## Table of band gap and effective hole mass for crystals that contain selenium

For 7 crystals that contain selenium, the table gives the band gap and effective hole mass as calculated with PBE. The calculations were run in CP2K.

```
crystal              band gap (eV)  hole mass (mₑ)
Cs2Se5 (P2_12_12_1)          1.053             2.2
Rb2Pd3Se4 (Fddd)             0.884             1.8
Rb2Se5 (P2_12_12_1)          1.009             1.5
Li3PSe2S2 (Fmm2)             2.172             1.2
WSe3 (P4/ncc)                0.599             1.1
Sr4SeS3 (Pm-3m)              2.391             0.5
CdSe (wurtzite)              0.517             0.2
```

For these crystals, the effective hole mass does not follow the band gap in any clear way. The two ends of the effective hole mass column are Cs2Se5, whose value of 2.2 mₑ is the largest, and CdSe, whose value of 0.2 mₑ is the smallest.

Measured band gaps are usually larger than those calculated with PBE.